Each of the 11 crystals that contain titanium in the table was calculated with PET-OMAD-S using UPET, and the columns give their maximum zone-centre phonon frequency without LO shift and Young's modulus.

\begin{tabular}{lrr}
\hline
crystal & max. phonon at Γ, no LO shift (cm⁻¹) & Young's modulus (GPa) \\
\hline
ZrTi2N3 (P2/m) & 624.3 & 370.9 \\
Hf3TiNb2N6 (C2/m) & 607.8 & 370.8 \\
TiAlMoC (P-6m2) & 680.3 & 263.9 \\
Ti2PtMoSi4 (Pm) & 476.5 & 149.2 \\
TiWSi4 (Cmme) & 385.4 & 247.2 \\
TiAlRu2 (Heusler) & 329.3 & 249.7 \\
ZrTi5N6 (C2/m) & 618.2 & 368.8 \\
Ti10SiGe5 (Amm2) & 398.8 & 180.9 \\
HfTiSi4 (P2/c) & 395.3 & 227.9 \\
Ti6C5N (C2/m) & 717.1 & 402.0 \\
Rb4TiSe4 (P-43m) & 326.4 & 20.2 \\
\hline
\end{tabular}

Of the crystals listed, Ti6C5N has the highest maximum zone-centre phonon frequency without LO shift, 717.1 cm⁻¹, and Rb4TiSe4 the lowest, 326.4 cm⁻¹. As a rule, though not always, a crystal with a higher maximum zone-centre phonon frequency without LO shift also has a higher Young's modulus.

An exception is found in Ti2PtMoSi4 and TiAlRu2, where the crystal with the higher maximum zone-centre phonon frequency without LO shift, Ti2PtMoSi4 (476.5 cm⁻¹ against 329.3 cm⁻¹), has the lower Young's modulus, 149.2 GPa against 249.7 GPa. A further exception is found for TiAlMoC and Hf3TiNb2N6. The maximum zone-centre phonon frequency without LO shift of TiAlMoC is higher (680.3 cm⁻¹ against 607.8 cm⁻¹), yet its Young's modulus is lower (263.9 GPa against 370.8 GPa).